## The minimum direct gaps of crystals of three elements from calculation

The minimum direct gaps reported here for 10 crystals of three elements are calculated values. I obtained them with LDA, as implemented in CP2K, and list them in the table. The structures used here had been relaxed with r2SCAN in advance. Unlike the other columns, the mean atomic mass is not a result of the calculations but is fixed by the formula.

\begin{tabular}{lrrr}
\hline
crystal & structure & minimum direct gap (eV) & mean atomic mass (u) \\
\hline
GaTlTe2 & I4/mcm & 0.4 & 132 \\
CsMnI3 & P6\_3/mmc & 2.0 & 114 \\
LaSeF & P6\_3/mmc & 1.6 & 79 \\
PbTiO3 & I4/m & 2.2 & 61 \\
Cs3AlF6 & Fm-3m & 6.2 & 54 \\
Al7As5P2 & R3m & 2.0 & 45 \\
La2Ti2O7 & Fd-3m & 2.8 & 44 \\
Na3SbS4 & I-43m & 1.8 & 40 \\
ScGaN2 & Cm & 0.8 & 36 \\
Sc3AlN4 & C2/m & 1.2 & 27 \\
\hline
\end{tabular}

The minimum direct gap ranges from 0.4 eV for GaTlTe2 to 6.2 eV for Cs3AlF6. I see no systematic connection between the minimum direct gap and the mean atomic mass in these data.